# Exercise on crystals of space group I-4m2: formation energy and volume per atom

For this exercise we calculated the formation energy and volume per atom of 11 crystals of space group I-4m2 with PBEsol, using GPAW, and collected the results in the table.

```
crystal     formation energy (eV/atom)  volume per atom (Å³)
Y2AsPO8                        -2.7584                  12.5
Ti4CN                          -1.0504                  12.7
MgCd2Se3                       -0.7792                  27.4
RbZrFeAs2                      -0.5006                  25.3
Zn4HgTe5                       -0.3493                  29.0
VWC                            -0.2135                  11.7
CuPtTeS                        -0.0421                  17.8
AlIn2Bi2P                       0.0181                  31.2
MgZnBiSbN4                      0.2460                  12.3
Ge4SnC                          0.4925                  20.5
Zn2BiSbN4                       0.5093                  12.2
```

Knowing the volume per atom of a crystal here tells us little about its formation energy.

Whether all of these crystals can be made is not something these calculations can show, and some of them exist only on paper.